## Computed bulk modulus, density and mean nearest-neighbour distance: crystals of space group Cmcm

For 13 crystals of space group Cmcm, bulk modulus, density and mean nearest-neighbour distance were calculated with SevenNet-l3i5, using SevenNet 0.13.0.

| crystal | bulk modulus (GPa) | density (g/cm³) | mean nearest-neighbour distance (Å) |
|---|---|---|---|
| Fe2WB3 | 249.00 | 10.104 | 1.984 |
| Co2Mo3Si3 | 219.84 | 7.748 | 2.332 |
| ScAlGaN3 | 216.63 | 5.043 | 2.027 |
| Co4Pd | 209.84 | 9.406 | 2.414 |
| TiCo2Mo2Si3 | 204.48 | 6.879 | 2.352 |
| LaRe2SiC | 200.84 | 11.043 | 2.245 |
| ZnSi2O5 | 168.31 | 4.231 | 1.741 |
| Hf3Co2Ge3 | 158.26 | 11.144 | 2.517 |
| MgHf2O5 | 149.12 | 7.107 | 2.026 |
| LaGdCuO4 | 122.58 | 7.250 | 2.167 |
| InCuAu | 97.44 | 11.852 | 2.737 |
| CaIrS2O | 75.38 | 6.136 | 2.282 |
| Cu2S | 40.68 | 5.305 | 2.218 |

Bulk modulus ranges from 40.68 GPa for Cu2S to 249.00 GPa for Fe2WB3. Here the mean nearest-neighbour distance says little about the bulk modulus.